# Memo on density and volume per atom of crystals that contain arsenic

I ran PBE+D3(BJ) calculations in the unnamed code for 15 crystals that contain arsenic and collected their density and volume per atom in the table below. The mean atomic mass in the table is not a calculated result. It follows directly from the chemical formula.

| crystal | structure | density (g/cm³) | volume per atom (Å³) | mean atomic mass (u) |
|---|---|---|---|---|
| BAs | zinc blende | 5.27 | 13.5 | 43 |
| Al2B2AsPN2 | Pmm2 | 3.00 | 14.5 | 26 |
| AlB2As3 | P-3m1 | 4.68 | 16.2 | 46 |
| AlB2As3 | P-6m2 | 4.32 | 17.5 | 46 |
| VAsCl | Amm2 | 5.08 | 17.6 | 54 |
| AlB3As4 | Imm2 | 3.87 | 19.3 | 45 |
| AlBAs2 | P-6m2 | 3.71 | 21.0 | 47 |
| As2SeSBrCl | Pm | 4.40 | 23.7 | 63 |
| Zn6As3BrCl2 | P31m | 4.39 | 24.2 | 64 |
| GeAsSe | Pnna | 5.02 | 25.0 | 76 |
| Sc2Bi2AsCl | P3m1 | 6.83 | 25.1 | 103 |
| AsH4F | P6_3mc | 1.06 | 25.5 | 16 |
| In2Bi2As3Br3 | Cm | 6.39 | 28.9 | 111 |
| Bi3AsTe3Se3 | R3m | 7.55 | 29.1 | 132 |
| Cd2AsCl | P3m1 | 4.77 | 29.2 | 84 |

- No crystal in the table exceeds Bi3AsTe3Se3 in density (7.55 g/cm³), and none falls below AsH4F (1.06 g/cm³).
- The data show a positive link between density and mean atomic mass, although some crystals may not follow it.
- An example against the trend: BAs has a higher density than Zn6As3BrCl2, 5.27 g/cm³ compared with 4.39 g/cm³, and still a lower mean atomic mass, 43 u compared with 64 u.
- I attribute the lower density of Zn6As3BrCl2 to volume per atom alone. At 24.2 Å³ against 13.5 Å³ for BAs, the extra room more than offsets the heavier atoms.
- Averaged over the 3 crystals that contain bismuth, the density is 6.92 g/cm³, against 4.13 g/cm³ for the rest.